# The volume per atom and effective hole mass of crystals of space group P-3m1

For 10 crystals of space group P-3m1, the volume per atom and effective hole mass were calculated with LDA using VASP, and the results are collected in the table below.

```
crystal    volume per atom (Å³)  hole mass (mₑ)
CaMg2Bi2                 28.454             0.1
Sr2Bi2Se5                28.101             0.3
Ga2TeSe                  26.163             0.1
Sn5Se2S8                 22.388             0.5
Cs2TiF6                  16.573             3.4
LaLuSc2O6                13.525             2.1
Ca5ZnO6                  12.417             0.9
LaLuAl2O6                11.899             1.7
LuYAl2O6                 11.109             1.2
Mg2SiO4                  10.118             3.3
```

The largest volume per atom in the table belongs to CaMg2Bi2, at 28.454 Å³, while the smallest is that of Mg2SiO4, at 10.118 Å³. A tendency can be observed for the volume per atom to be smaller in crystals whose effective hole mass is larger, though not without exceptions.

The tendency does not hold for Cs2TiF6 and LuYAl2O6. The effective hole mass is 3.4 mₑ for Cs2TiF6 and 1.2 mₑ for LuYAl2O6, but the volume per atom of Cs2TiF6, 16.573 Å³, is larger than the 11.109 Å³ of LuYAl2O6. The 5 crystals that contain oxygen have a mean volume per atom of 11.814 Å³, against 24.336 Å³ for the remaining crystals.

It should be borne in mind that these calculations cannot show whether every crystal considered here can be made. Some are known only as hypothetical structures.